Single layers: band gap and maximum atomic spin moment

This table gives band gap and maximum atomic spin moment for 10 single layers, all values calculated with r2SCAN in VASP. Structures had previously been relaxed with rev-vdW-DF2.

| crystal | band gap (eV) | max. spin moment of an atom (μB) |
|---|---|---|
| CrBr3 | 2.174 | 3.042 |
| CrAlCl2O2 | 1.931 | 2.897 |
| Cr3AlCl4O4 | 1.732 | 2.910 |
| Ag2ReCl6 | 1.442 | 2.478 |
| CrPS4 | 1.292 | 2.972 |
| Ni2SbPS6 | 0.000 | 0.834 |
| Cr2SbIBr2 | 0.000 | 3.682 |
| TiCrS4 | 0.000 | 2.572 |
| FeBr2 | 0.000 | 3.578 |
| FeI2 | 0.000 | 3.505 |

The maximum atomic spin moment of these crystals shows no clear dependence on their band gap.